The table below gives the formation energy and volume per atom of 8 crystals that contain rhodium, as calculated with MACE-MPA-0 in MACE.

| crystal | structure | formation energy (eV/atom) | volume per atom (Å³) |
|---|---|---|---|
| Rh2Pb2O5 | P4/mmm | -0.820 | 14.149 |
| Ti2CuRh | P4/mmm | -0.412 | 14.695 |
| CuRh | P3m1 | 0.055 | 13.295 |
| MnRh | CsCl type | -0.231 | 14.152 |
| Co3NiRh | Imm2 | 0.038 | 11.783 |
| Pt5Rh2Ru7 | P3m1 | 0.013 | 14.544 |
| LaRh3B2 | P6/mmm | -0.694 | 13.933 |
| CaZnRh4O8 | F-43m | -1.279 | 12.278 |

The formation energy is highest for CuRh (0.055 eV/atom) and lowest for CaZnRh4O8 (-1.279 eV/atom). No clear tendency is found when the formation energy is compared with the volume per atom in this set. For Rh2Pb2O5 and MnRh, the volume per atom is nearly the same, 14.149 Å³ against 14.152 Å³. Their formation energies, however, are clearly different, -0.820 eV/atom against -0.231 eV/atom.